All values in the table were calculated with r2SCAN using the unnamed code. They cover the density and c-axis Drude plasma energy of 12 crystals of space group I4/mmm.

\begin{tabular}{lrr}
\hline
crystal & density (g/cm³) & c-axis Drude plasma energy (eV) \\
\hline
Sc2AlC2 & 3.400 & 4.3 \\
Sc2BC2 & 3.498 & 5.2 \\
Sc2GaC2 & 4.438 & 4.0 \\
CaCu2Si2 & 4.623 & 6.6 \\
CaNi2P2 & 5.175 & 5.3 \\
ZrH2 & 5.637 & 3.8 \\
LaNi2Si2 & 6.378 & 5.1 \\
AlCu3 & 7.497 & 8.3 \\
Cu2AgPt & 12.915 & 7.2 \\
ScAu2 & 13.269 & 4.2 \\
AgAu3 & 16.616 & 8.5 \\
Pt2Mo & 17.388 & 2.3 \\
\hline
\end{tabular}

Sorting by density leaves the c-axis Drude plasma energy without a recognizable pattern. Sc2BC2 5.2 eV, Sc2AlC2 4.3 eV, Sc2GaC2 4.0 eV: with one element moving down its group, the c-axis Drude plasma energy drops at every step. The 3 crystals that contain copper have a mean c-axis Drude plasma energy of 7.4 eV. For the others, the mean is 4.7 eV.